Crystals that contain sulfur: band gaps

Using PBE+D3(BJ) in VASP 6.6.1, we calculated the band gaps of 9 crystals that contain sulfur, and the results are listed below. The geometries come from an earlier relaxation with PBE. The mean atomic mass is not a calculated result. It follows directly from the formula.

| crystal | band gap (eV) | mean atomic mass (u) |
|---|---|---|
| Cs5LiS6 (Amm2) | 1.46 | 72 |
| MgZn4S5 (R3m) | 2.15 | 45 |
| Rb5LiS6 (Amm2) | 1.42 | 52 |
| GaCuS2 (I-42d) | 0.58 | 49 |
| Li3PSe3S (Cm) | 2.00 | 40 |
| Sn4Se5S3 (Cm) | 0.41 | 80 |
| InBiTeS2 (Imm2) | 1.25 | 103 |
| Li3PSe2S2 (Fmm2) | 2.24 | 34 |
| Li2CuS2 (P-4m2) | 0.00 | 28 |

For band gap, the extremes are Li3PSe2S2 (2.24 eV), with the largest value, and Li2CuS2 (0.00 eV), with the smallest value. In this table, mean atomic mass and band gap show no clear relation to each other.